Calculated volume per atom and minimum direct gap of crystals of three elements

The volume per atom and minimum direct gap shown below were computed for 12 crystals of three elements using LDA in VASP 6.6.1. The mean atomic mass listed in the table follows from the formula alone and was not computed.

| crystal | mean atomic mass (u) | volume per atom (Å³) | minimum direct gap (eV) |
|---|---|---|---|
| Rb5SeCl3 (P-62m) | 68 | 46.623 | 0.58 |
| Cs4BrCl3 (Pmmm) | 90 | 32.522 | 4.57 |
| CsNa5S6 (Amm2) | 37 | 23.602 | 1.40 |
| WTeSe (P-3m1) | 130 | 21.868 | 1.39 |
| YScN2 (P3m1) | 40 | 14.787 | 1.82 |
| HfPbO3 (cubic perovskite) | 87 | 13.555 | 2.38 |
| Ag4WO4 (I4/mmm) | 75 | 13.269 | 0.98 |
| Sc3AlO6 (R-3) | 26 | 10.543 | 4.22 |
| MgTiO3 (R-3) | 24 | 9.906 | 3.61 |
| YAl3O6 (R3) | 27 | 9.375 | 5.15 |
| Si3Ge3N8 (Imm2) | 30 | 8.949 | 2.14 |
| SiGeO4 (P-42_1m) | 27 | 8.436 | 3.26 |

In most cases, a crystal with a larger volume per atom than another also has a higher mean atomic mass. Among the departures from this tendency is Rb5SeCl3. Its volume per atom of 46.623 Å³ exceeds the 21.868 Å³ of WTeSe, whereas its mean atomic mass (68 u) is lower than the 130 u found for WTeSe. The largest volume per atom in the table belongs to Rb5SeCl3 (46.623 Å³), and the smallest to SiGeO4 (8.436 Å³). The mean volume per atom is 10.847 Å³ among the 6 crystals that contain oxygen and 24.725 Å³ among the remaining ones.